Calculated change in volume per atom and distance to the site's neighbours of point defects in crystals that contain potassium

For 12 point defects in crystals that contain potassium, the change in volume per atom and distance to the site's neighbours were calculated with VASP at the PBE level. The results are given in the table.

| crystal | crystal structure | defect | change in volume (%) | mean distance to neighbours (Å) |
|---|---|---|---|---|
| K | bcc | Rb-doped, cell of 32 atoms | 0.6 | 4.63 |
| KSb2 | C2/m | 8.33% Sr | −1.1 | 3.86 |
| K5Sr2As3 | I4/mmm | Sn-doped, cell of 30 atoms | 3.2 | 3.82 |
| KAu4Sn2 | I4/mcm | La-doped, cell of 28 atoms | −2.3 | 3.29 |
| KO3 | I4/mcm | Rb-doped, cell of 32 atoms | 2.2 | 3.00 |
| KYS2 | R-3m | 25% As | 3.0 | 2.99 |
| K2AgBi | Cmcm | 12.5% Ge | −1.1 | 2.58 |
| KNbO3 | R3m | 16.7% Cl | 9.0 | 2.57 |
| K3SbSe4 | R3c | Sn-doped, cell of 32 atoms | −0.1 | 2.57 |
| K2TaBiO6 | Fm-3m | F-doped, cell of 30 atoms | 3.1 | 2.21 |
| KLiNb2O6 | R3 | Ta-doped, cell of 30 atoms | 0.1 | 1.91 |
| KNiF3 | cubic perovskite | 16.7% O | −2.5 | 1.77 |

No systematic dependence of the change in volume per atom on the distance to the site's neighbours can be discerned from these data. Averaged over the 4 crystals that contain oxygen, the distance to the site's neighbours is 2.42 Å. For the remaining crystals, the average is 3.19 Å.